**Point defects in crystals that contain chromium and their computed maximum atomic spin moment and gap between filled and empty levels**

We calculated maximum atomic spin moment and gap between filled and empty levels for 13 point defects in crystals that contain chromium. The method was PBE, and the program was Quantum ESPRESSO.

```
crystal   crystal structure                               defect  max. spin moment of an atom (μB)  gap between filled and empty levels (eV)
TaCrO4                 Cmmm           Nb-doped, cell of 24 atoms                              2.38                                     0.000
LiCrAsBr               P3m1         Cr vacancy, cell of 35 atoms                              2.88                                     0.189
V2Cr2O7                C2/m   V-on-Cr antisite, cell of 33 atoms                              2.49                                     0.059
Cr3FeO6                  R3    Li interstitial, cell of 41 atoms                              3.47                                     0.000
VCrO3                   R32           Pt-doped, cell of 40 atoms                              2.22                                     0.000
NaCrSeS                 R3m         Na vacancy, cell of 27 atoms                              2.74                                     0.000
CrGeTe3                   –     V-doped, sheet, cell of 30 atoms                              3.05                                     0.017
CrAuS2                 R-3m         Au vacancy, cell of 27 atoms                              2.62                                     0.000
ZnCr2O4            I4_1/amd            N-doped, cell of 28 atoms                              2.36                                     0.115
ZnCr2S4              spinel           Mg-doped, cell of 28 atoms                              2.71                                     0.326
Rb2KCrF6              Fm-3m           In-doped, cell of 40 atoms                              2.39                                     2.378
NaCrO2                 C2/m           Cd-doped, cell of 32 atoms                              2.49                                     0.091
MgCr2O4              spinel  Cr-on-Mg antisite, cell of 28 atoms                              2.91                                     0.000
```

Knowing the maximum atomic spin moment of a crystal here says little about its gap between filled and empty levels.